Crystals of space group P3m1: elastic constant C13, volume per atom, elastic constant C33 and maximum zone-centre phonon frequency without LO shift

The table covers 13 crystals of space group P3m1. Their elastic constant C13, volume per atom, elastic constant C33 and maximum zone-centre phonon frequency without LO shift were not measured but calculated, using PET-MAD-S 1.6 as implemented in UPET.

| crystal | C13 (GPa) | volume per atom (Å³) | C33 (GPa) | max. phonon at Γ, no LO shift (cm⁻¹) |
|---|---|---|---|---|
| Nb2Mo2As3C | 138 | 15.18 | 383.77 | 524 |
| Zn3Hg3Se2S4 | 41 | 23.82 | 113.68 | 319 |
| Al5In2BN8 | 113 | 11.11 | 388.32 | 1156 |
| ZrSi2C3 | 84 | 12.32 | 388.73 | 882 |
| HfSi5Ge6 | 49 | 22.46 | 148.45 | 404 |
| Zn2CdTe2Se | 30 | 28.58 | 87.89 | 213 |
| HfCuN2 | 130 | 11.52 | 376.57 | 706 |
| CdCuS2 | 47 | 20.99 | 130.38 | 332 |
| TaNbN | 174 | 13.53 | 380.09 | 505 |
| AlGa2As2P | 32 | 22.00 | 143.09 | 403 |
| HgSnPbSe3 | 38 | 26.83 | 69.56 | 151 |
| Al3In3Sb5P | 29 | 30.53 | 99.56 | 358 |
| Ga3SbPN | 49 | 19.64 | 166.09 | 618 |

In most pairs of crystals, the one with the higher maximum zone-centre phonon frequency without LO shift also had the higher elastic constant C33. An example that did not follow was HfCuN2 against Nb2Mo2As3C. The maximum zone-centre phonon frequency without LO shift was 706 cm⁻¹ for HfCuN2 and 524 cm⁻¹ for Nb2Mo2As3C, yet the elastic constant C33 of HfCuN2 (376.57 GPa) was lower than that of Nb2Mo2As3C (383.77 GPa).

Another exception was found for Ga3SbPN, which had a higher maximum zone-centre phonon frequency without LO shift than TaNbN (618 cm⁻¹ and 505 cm⁻¹) but an elastic constant C33 that was lower (166.09 GPa and 380.09 GPa). Of all entries, Al5In2BN8 had the highest maximum zone-centre phonon frequency without LO shift, at 1156 cm⁻¹, and HgSnPbSe3 the lowest, at 151 cm⁻¹. The 3 crystals that contain selenium had a mean maximum zone-centre phonon frequency without LO shift of 228 cm⁻¹, the others one of 589 cm⁻¹.